**Table of computed band gap and volume per atom for crystals that contain cadmium**

Below we give the band gap and volume per atom for 7 crystals that contain cadmium, as calculated with vdW-DF2 in SIESTA 5.4.2. Unlike the other columns, the mean atomic mass is not a calculated result. It follows from the formula alone.

```json
[
  {"crystal": "Cd2SeS (R3m)", "band gap (eV)": 0.295, "mean atomic mass (u)": 83.96, "volume per atom (Å³)": 29.41},
  {"crystal": "Zn3CdSe2S2 (P3m1)", "band gap (eV)": 0.383, "mean atomic mass (u)": 66.33, "volume per atom (Å³)": 24.68},
  {"crystal": "RbKCd2F6 (Fm-3m)", "band gap (eV)": 3.096, "mean atomic mass (u)": 46.34, "volume per atom (Å³)": 18.46},
  {"crystal": "Li3Cd (Fm-3m)", "band gap (eV)": 0.000, "mean atomic mass (u)": 33.31, "volume per atom (Å³)": 18.03},
  {"crystal": "Ca2ZnCdO4 (P-42m)", "band gap (eV)": 1.472, "mean atomic mass (u)": 40.24, "volume per atom (Å³)": 16.88},
  {"crystal": "CdSnF6 (R-3)", "band gap (eV)": 3.172, "mean atomic mass (u)": 43.14, "volume per atom (Å³)": 15.20},
  {"crystal": "Li2ZnCdF6 (R3)", "band gap (eV)": 3.962, "mean atomic mass (u)": 30.57, "volume per atom (Å³)": 11.72}
]
```

The largest band gap belongs to Li2ZnCdF6 (3.962 eV) and the smallest band gap to Li3Cd (0.000 eV). The volume per atom and the band gap run in opposite directions: where the volume per atom is larger, the band gap is usually smaller. The trend does not hold for Zn3CdSe2S2 and Li3Cd. Although the volume per atom of Zn3CdSe2S2 is larger (24.68 Å³ against 18.03 Å³), its band gap is larger (0.383 eV against 0.000 eV). Averaged over the 3 crystals that contain fluorine, the band gap is 3.410 eV. The other crystals give a mean of 0.537 eV.